We report the surface energy and mean nearest-neighbour distance of 12 films with (10-10) faces. All values were computed with SevenNet-0 in SevenNet.

```
crystal	crystal structure	film	surface energy (J/m²)	mean nearest-neighbour distance (Å)
TaMoN2(10-10)	P-3m1	5.0 Å	1.096	2.1021
Si2GeC(10-10)	P6_3mc	8.8 Å	0.454	2.0179
GaAgO2(10-10)	R-3m	5.2 Å	0.932	1.9237
WN(10-10)	wurtzite	7.5 Å	1.224	2.0120
Sc2InN3(10-10)	P-3m1	5.6 Å	2.130	2.0251
CuI(10-10)	wurtzite	7.3 Å	0.104	2.5433
Al3Ni2(10-10)	P-3m1	3.5 Å	1.868	2.3531
HfNi2Sb(10-10)	P6_3/mmc	7.3 Å	1.595	2.4564
Co2Rh(10-10)	CdI2 type	4.5 Å	2.171	2.3995
MgZnO2(10-10)	R-3m	3.5 Å	1.429	1.9917
AlCo(10-10)	R-3m	3.9 Å	1.901	2.3540
Ta2C(10-10)	CdI2 type	10.7 Å	3.130	2.1613
```

Ta2C(10-10) has the highest surface energy in the table, at 3.130 J/m². CuI(10-10) has the lowest, at 0.104 J/m². The mean nearest-neighbour distance and the surface energy show no clear relation in this table.